Below are calculated values of the density of states near the Fermi level and volume per atom for 11 crystals that contain molybdenum. The method throughout was LDA, run in SIESTA 5.4.2.

| crystal | structure | DOS within 0.2 eV of the Fermi level (states/eV per atom) | volume per atom (Å³) |
|---|---|---|---|
| MoTe2 | CdI2 type | 0.4 | 24.668 |
| ReMoSe4 | Cm | 0.4 | 19.600 |
| NbMoSe2S2 | P3m1 | 0.5 | 18.916 |
| Nb2WMo2 | C2/m | 0.5 | 15.952 |
| TiMoSi4 | P4/mmm | 0.3 | 13.342 |
| WMoSi4 | P4/mmm | 0.1 | 13.125 |
| Ni3Mo3SiGe2 | P-6 | 0.8 | 12.783 |
| NbMoN | P3m1 | 0.6 | 12.634 |
| Ta2WMoN4 | P3m1 | 0.3 | 10.097 |
| TiMoCN | R3m | 0.4 | 9.683 |
| MoB2 | P6/mmm | 0.5 | 8.528 |

Density of states near the Fermi level and volume per atom do not appear to be connected in any clear way across these crystals. For volume per atom, the extremes are MoTe2 at 24.668 Å³ and MoB2 at 8.528 Å³, the former being the largest and the latter the smallest in the set. With LDA, volumes generally run slightly below measured values and densities slightly above.